# Band gap, formation energy, effective hole mass and volume per atom of crystals of space group Cm

In this example we look at 8 crystals of space group Cm. For each of them the table gives the band gap, formation energy, effective hole mass and volume per atom, all calculated with rev-vdW-DF2 using CP2K. Keep in mind that this kind of calculation does not show whether all of these crystals can be made. Some of them are known only from theory.

| crystal | band gap (eV) | formation energy (eV/atom) | hole mass (mₑ) | volume per atom (Å³) |
|---|---|---|---|---|
| Al3GaInSb5 | 0.41 | -0.16 | 0.09 | 31.301 |
| Zr2Se3S | 0.31 | -1.48 | 0.34 | 24.905 |
| Al6Se5S | 1.19 | -0.81 | 0.42 | 24.725 |
| Hf5Se7S3 | 0.59 | -1.54 | 0.26 | 23.929 |
| Zr2SeS3 | 0.57 | -1.66 | 0.40 | 23.289 |
| W2MoSe3S3 | 0.97 | -0.80 | 0.83 | 19.634 |
| W2MoSe2S4 | 0.97 | -0.88 | 0.79 | 19.058 |
| YAl2In3N6 | 0.85 | -0.76 | 1.14 | 14.382 |

Reading down the column, we find that the band gap is largest for Al6Se5S, at 1.19 eV, and smallest for Zr2Se3S, at 0.31 eV. As a rule of thumb for this table, a larger effective hole mass mostly comes with a larger band gap, even if not every pair of crystals follows it. An exception can be found in YAl2In3N6 and Al6Se5S. With 1.14 mₑ, YAl2In3N6 has a larger effective hole mass than Al6Se5S with 0.42 mₑ, yet its band gap (0.85 eV) is smaller than the band gap of Al6Se5S (1.19 eV).